### Crystals of three elements and their mean nearest-neighbour distance and density

For 13 crystals of three elements we ran SevenNet-l3i5+D3(BJ) calculations in SevenNet. The table shows the resulting mean nearest-neighbour distance and density. The mean atomic mass does not come out of the calculations but follows from the chemical formula.

```
crystal    structure  mean atomic mass (u)  mean nearest-neighbour distance (Å)  density (g/cm³)
TeH2O4    P2_12_12_1                  27.7                                1.338              4.0
Mg2B2O5          P-1                  16.7                                1.509              2.9
Si3SnO8         P3m1                  27.6                                1.635              2.3
MgSiN2        Pna2_1                  20.1                                1.824              3.2
Al3GaO6           R3                  24.7                                1.875              4.6
GaAlN2          P3m1                  31.2                                1.909              4.7
Si5PbC6         P3m1                  35.0                                1.913              5.1
Cu3PS4        Pmn2_1                  43.7                                2.143              4.3
MgTiS3          P4mm                  33.7                                2.320              2.3
GaAlAs2          R3m                  61.6                                2.457              4.5
La2SO2         P-3m1                  68.4                                2.533              5.8
ZrHf3S8         Pmm2                  73.6                                2.548              6.1
Hf3Se2S4       P-3m1                  91.3                                2.582              6.7
```

Crystals with a larger mean nearest-neighbour distance tend to have a higher mean atomic mass as well, though not in every case. An example that breaks the pattern: MgSiN2 (mean nearest-neighbour distance 1.824 Å, mean atomic mass 20.1 u) and TeH2O4 (mean nearest-neighbour distance 1.338 Å, mean atomic mass 27.7 u). Although the mean nearest-neighbour distance of MgSiN2 is larger, its mean atomic mass is lower. Hf3Se2S4 comes out on top in mean nearest-neighbour distance, at 2.582 Å, while TeH2O4 sits at the bottom with 1.338 Å.